Here you find 16 crystals of two elements with their bulk modulus and Young's modulus, each calculated with PBEsol in VASP.

| crystal | bulk modulus (GPa) | Young's modulus (GPa) |
|---|---|---|
| YBr3 (ReO3 type) | 32.16 | 38.8 |
| LaTl (CsCl type) | 54.42 | 44.0 |
| PdBi2 (I4/mmm) | 66.93 | 54.2 |
| ZnAg (WC type) | 108.87 | 96.2 |
| Cu2Si (P-62m) | 152.94 | 101.5 |
| ThCo2 (cubic Laves) | 162.56 | 115.1 |
| Pd7Sb (Fm-3m) | 192.60 | 123.5 |
| Ti3Pd5 (P4/mmm) | 183.48 | 123.7 |
| VN (wurtzite) | 248.55 | 168.8 |
| AlW (Cmmm) | 209.46 | 222.4 |
| Mn3Ga (Fm-3m) | 224.46 | 227.7 |
| FeNi5 (Pmmm) | 222.81 | 274.1 |
| VNi3 (I4/mmm) | 241.26 | 293.5 |
| CoRh (WC type) | 242.58 | 320.5 |
| NbW3 (Fm-3m) | 289.62 | 340.3 |
| FeRu (P4/mmm) | 327.24 | 464.5 |

You can see a tendency for the Young's modulus to be higher where the bulk modulus is higher. VN and FeNi5 go against the tendency. The bulk modulus of VN is higher (248.55 GPa, compared with 222.81 GPa), and still its Young's modulus is lower: 168.8 GPa compared with 274.1 GPa. Split the table into the 3 crystals that contain palladium and the rest. The mean Young's modulus is 100.5 GPa in the first group and 208.3 GPa in the second.